Point defects in crystals that contain iron: change in volume per atom and distance to the site's neighbours

What follows is a table of 7 point defects in crystals that contain iron together with their change in volume per atom and distance to the site's neighbours. The values are not measured but calculated, using CHGNet 0.3.0 as implemented in the chgnet package.

```
crystal,crystal structure,defect,change in volume (%),mean distance to neighbours (Å)
GaFeCo2,Heusler,"Cd-doped, cell of 32 atoms",1.84,2.606
FeNi,P4/mmm,25% Cu,1.69,2.525
Fe3CoNi8,Pmmm,6.25% Al,1.27,2.514
Fe2N,P-31m,5.56% Al,0.50,1.920
Fe2Co3Cu3,P-4m2,16.7% Ni,-0.01,2.525
Ga3Fe,P4_2/mnm,25% Mn,-0.46,2.487
BaFe2S4,P6_322,"Ni-doped, cell of 28 atoms",-4.23,2.173
```

Comparing the distance to the site's neighbours with the change in volume per atom, one finds that the two mostly rise together, a larger distance to the site's neighbours going with a larger change in volume per atom in most of the table. The tendency does not hold everywhere. Compared with Fe2N with 5.56% Al, Ga3Fe with 25% Mn has the larger distance to the site's neighbours (2.487 Å against 1.920 Å) but a change in volume per atom that is smaller, -0.46 % against 0.50 %. Of the crystals listed, Cd-doped GaFeCo2 has the largest change in volume per atom, 1.84 %, and Ni-doped BaFe2S4 the smallest, at -4.23 %.